**Computed surface energy, mean nearest-neighbour distance and ionisation energy for a set of films that contain palladium**

Calculated surface energy, mean nearest-neighbour distance and ionisation energy are given below for 6 films that contain palladium. All values were obtained with PBEsol using Quantum ESPRESSO 7.5.

| crystal | crystal structure | film | surface energy (J/m²) | mean nearest-neighbour distance (Å) | ionisation energy (eV) |
|---|---|---|---|---|---|
| PdSeS(100) | Pca2_1 | 8.5 Å | 0.70 | 2.27 | 5.17 |
| Rb2PdC2(11-20) | P-3m1 | 5.3 Å | 0.23 | 2.06 | 1.63 |
| PdAs2O6(11-20) | P-31m | 7.3 Å | 0.97 | 1.84 | 6.53 |
| Sr2PdO3(001) | Immm | 12.7 Å | 0.67 | 2.17 | 2.86 |
| PdF4(100) | I4_1md | 6.6 Å | 0.61 | 1.90 | 8.87 |
| K2PdO2(010) | Immm | 7.9 Å | 0.60 | 2.22 | 2.27 |

As a rule, though not always, a higher ionisation energy comes with a higher surface energy. PdF4(100) does not follow this pattern: its ionisation energy is higher than that of PdSeS(100) (8.87 eV against 5.17 eV), yet its surface energy is lower (0.61 J/m² against 0.70 J/m²).